### Table of volume per atom and density for crystals of two elements

Below are calculated values of volume per atom and density for 7 crystals of two elements. All calculations used MACE-MPA-0 in MACE.

| crystal | structure | volume per atom (Å³) | density (g/cm³) |
|---|---|---|---|
| Pt5Mo | Cm | 15.64 | 18.96 |
| Nb5Si3 | P6_3/mcm | 16.34 | 6.97 |
| AlGa | Cm | 17.27 | 4.65 |
| CoAs3 | Im-3 | 17.74 | 6.64 |
| CdO | P4_2/mnm | 17.88 | 5.96 |
| Si3Ge | Pmn2_1 | 21.08 | 3.09 |
| Si7Sn | P3m1 | 22.22 | 2.95 |

The volume per atom ranges from 15.64 Å³ for Pt5Mo to 22.22 Å³ for Si7Sn. Most crystals with a larger volume per atom show a lower density. One exception is CoAs3 against AlGa: CoAs3 has the larger volume per atom (17.74 Å³ against 17.27 Å³), yet its density is higher (6.64 g/cm³ against 4.65 g/cm³). CoAs3 has the larger volume per atom but is the denser of the two. The reason is the heavier atoms of CoAs3, with a mean atomic mass of 71 u against 48 u for AlGa. Density is mean atomic mass over volume per atom, so the higher mass outweighs the larger volume.